## Calculated band gap and lattice parameter c of crystals of space group Pmm2 that contain iodine

This entry collects 6 crystals of space group Pmm2 that contain iodine. For each one, the band gap and lattice parameter c were calculated with r2SCAN, and the runs were done in GPAW 26.7.0.

| crystal | band gap (eV) | c (Å) |
|---|---|---|
| MgZnPI | 1.832 | 6.2721 |
| SrCaAsI | 1.058 | 7.3380 |
| BaPbPI | 0.221 | 8.5151 |
| MgCoPI | 0.000 | 6.2799 |
| MgCuPI | 0.000 | 6.4844 |
| MgNiPI | 0.000 | 6.0669 |

If you sort the entries by lattice parameter c, the band gap does not follow any clear pattern. MgZnPI and MgCoPI are almost equal in lattice parameter c, at 6.2721 Å and 6.2799 Å. In band gap they are clearly apart, at 1.832 eV and 0.000 eV. Of all entries, BaPbPI has the largest lattice parameter c (8.5151 Å) and MgNiPI has the smallest lattice parameter c (6.0669 Å).

Keep in mind that such calculations say nothing about whether each of these crystals can actually be made. Some are known only from calculations.